The elastic constant C12, band gap and Young's modulus of crystals that contain beryllium

For 10 crystals that contain beryllium, the table gives the elastic constant C12, band gap and Young's modulus as calculated with r2SCAN in the unnamed code.

| crystal | structure | C12 (GPa) | band gap (eV) | Young's modulus (GPa) |
|---|---|---|---|---|
| BeCd5Se3S3 | P3m1 | 45 | 1.10 | 45.66 |
| BeSeO4 | I-4 | −12 | 5.19 | 67.69 |
| BeSO4 | I-4 | −22 | 7.89 | 82.26 |
| ZnBeTeSe | P3m1 | 40 | 1.84 | 89.08 |
| ZnBe3Te2S2 | R3m | 42 | 2.07 | 108.79 |
| MgBe3 | P-6m2 | 52 | 0.00 | 170.30 |
| ZrBe5 | P6/mmm | 83 | 0.00 | 275.96 |
| HfBe5 | P6/mmm | 84 | 0.00 | 295.15 |
| TiBeCo2 | Heusler | 128 | 0.00 | 314.56 |
| Be2C | antifluorite | 7 | 1.53 | 523.58 |

Where the elastic constant C12 is higher, the band gap is mostly smaller. A counterexample is ZnBe3Te2S2, whose elastic constant C12 of 42 GPa is higher than the 7 GPa of Be2C, while its band gap, 2.07 eV, is larger than the 1.53 eV found for Be2C. The 3 crystals that contain sulfur have a mean band gap of 3.69 eV, the others one of 1.22 eV.